Maximum atomic spin moment and band gap on the k-point mesh across a set of crystals of space group I4/mcm

For 17 crystals of space group I4/mcm the table gives maximum atomic spin moment and band gap on the k-point mesh. The numbers were calculated with r2SCAN, run in VASP. The crystal structures were relaxed beforehand with PBE+U, a different method from the one used here. Gaps under 0.1 eV are given as zero. The mean atomic mass is not a calculated result. It follows directly from the formula. These results do not settle whether every crystal here can be made. Some of them are only known on paper.

<table>
<tr><th>crystal</th><th>max. spin moment of an atom (μB)</th><th>gap on the k-point mesh (eV)</th><th>mean atomic mass (u)</th></tr>
<tr><td>BaCo2B2O6</td><td>2.68</td><td>1.32</td><td>33.89</td></tr>
<tr><td>Ba2SrVO5</td><td>0.90</td><td>0.31</td><td>54.80</td></tr>
<tr><td>BaY2MnO5</td><td>4.29</td><td>2.60</td><td>50.01</td></tr>
<tr><td>SrLa2MnO5</td><td>4.29</td><td>2.53</td><td>55.60</td></tr>
<tr><td>Sr3CrO5</td><td>1.80</td><td>1.32</td><td>43.87</td></tr>
<tr><td>BaSr2VO5</td><td>0.92</td><td>0.00</td><td>49.28</td></tr>
<tr><td>CaMnF4</td><td>4.64</td><td>3.73</td><td>28.50</td></tr>
<tr><td>BaLiMn2F11</td><td>2.79</td><td>2.69</td><td>30.87</td></tr>
<tr><td>MnPdF4</td><td>4.63</td><td>1.21</td><td>39.56</td></tr>
<tr><td>BaSr2CrO5</td><td>1.80</td><td>1.22</td><td>49.40</td></tr>
<tr><td>Ca3FeO4F</td><td>3.92</td><td>2.45</td><td>28.79</td></tr>
<tr><td>CsFe2F7</td><td>4.24</td><td>2.74</td><td>37.76</td></tr>
<tr><td>Sr3CoO4F</td><td>2.90</td><td>0.86</td><td>44.98</td></tr>
<tr><td>BaNi2B2O6</td><td>1.67</td><td>0.94</td><td>33.85</td></tr>
<tr><td>Sr3VO4F</td><td>1.74</td><td>0.72</td><td>44.09</td></tr>
<tr><td>CoPbF4</td><td>2.76</td><td>1.74</td><td>57.02</td></tr>
<tr><td>CdNiF4</td><td>1.77</td><td>2.20</td><td>41.18</td></tr>
</table>

Sort by maximum atomic spin moment and the band gap on the k-point mesh mostly climbs along, though a few crystals step out of line. The trend fails for MnPdF4 and BaLiMn2F11. MnPdF4 leads in maximum atomic spin moment, 4.63 μB to 2.79 μB, and yet its band gap on the k-point mesh of 1.21 eV is smaller than the 2.69 eV of BaLiMn2F11.